### Calculated mean nearest-neighbour distance and surface energy of films with (10-10) faces

This page gathers mean nearest-neighbour distance and surface energy for 10 films with (10-10) faces. None of these numbers are measured. They come from rigid-ion Morse calculations run in LAMMPS 22 Jul 2025.

```
crystal         crystal structure    film  mean nearest-neighbour distance (Å)  surface energy (J/m²)
CaMgO2(10-10)                R-3m   3.7 Å                                 2.12                   1.51
Mn2NiO3(10-10)              P-3m1   8.0 Å                                 2.04                   2.45
MgO(10-10)               P6_3/mmc  18.3 Å                                 2.02                   1.08
MgNiO2(10-10)                R-3m   3.5 Å                                 2.00                   1.90
MgZnO2(10-10)                R-3m   3.5 Å                                 1.99                   1.82
Mg2ZnO3(10-10)              P-3m1   7.8 Å                                 1.97                   2.77
Mg5ZnO6(10-10)               P31m   9.9 Å                                 1.96                   1.28
ZnO(10-10)               wurtzite   8.5 Å                                 1.92                   1.22
MgNi2O3(10-10)              P-3m1   5.1 Å                                 1.92                   2.82
AlCuO2(10-10)            P6_3/mmc  12.3 Å                                 1.87                   1.14
```

Sorting by mean nearest-neighbour distance does not bring any clear order into surface energy for this set. The mean nearest-neighbour distance ranges from 1.87 Å for AlCuO2(10-10) up to 2.12 Å for CaMgO2(10-10).